We calculate the band gaps of 13 crystals of three elements with TASK, using GPAW 26.7.0, and collect the results in the table below. The structures come from a prior relaxation with PBEsol. The column for the mean atomic mass follows from each formula and needs no calculation.

<table>
<tr><th>crystal</th><th>structure</th><th>mean atomic mass (u)</th><th>band gap (eV)</th></tr>
<tr><td>Al3InO6</td><td>R32</td><td>29</td><td>5.566</td></tr>
<tr><td>Al2GaN3</td><td>I-4m2</td><td>28</td><td>4.533</td></tr>
<tr><td>YAl7N8</td><td>P3m1</td><td>24</td><td>3.677</td></tr>
<tr><td>KInS2</td><td>R-3m</td><td>55</td><td>3.331</td></tr>
<tr><td>PbTiO3</td><td>cubic perovskite</td><td>61</td><td>2.336</td></tr>
<tr><td>GaInP2</td><td>P-4m2</td><td>62</td><td>2.124</td></tr>
<tr><td>LiZnAs</td><td>half-Heusler</td><td>49</td><td>1.994</td></tr>
<tr><td>SrGa2As2</td><td>P2_1/c</td><td>75</td><td>1.984</td></tr>
<tr><td>GaAlAs2</td><td>P3m1</td><td>62</td><td>1.791</td></tr>
<tr><td>Al2SbAs</td><td>P-4m2</td><td>63</td><td>1.737</td></tr>
<tr><td>Ba4As2O</td><td>I4/mmm</td><td>102</td><td>1.728</td></tr>
<tr><td>GaAlSb2</td><td>P-4m2</td><td>85</td><td>1.194</td></tr>
<tr><td>Cs2SnI6</td><td>Fm-3m</td><td>127</td><td>0.714</td></tr>
</table>

- The table shows a tendency for the band gap to decrease as the mean atomic mass increases.
- Al3InO6 departs from this tendency. Its mean atomic mass is higher than that of YAl7N8 (29 u against 24 u), but its band gap is larger (5.566 eV against 3.677 eV).
- Al3InO6 gives the largest band gap, 5.566 eV. At the other end, Cs2SnI6 gives 0.714 eV.
- The mean band gap is 3.674 eV among the 3 crystals that contain indium and 2.169 eV among the others.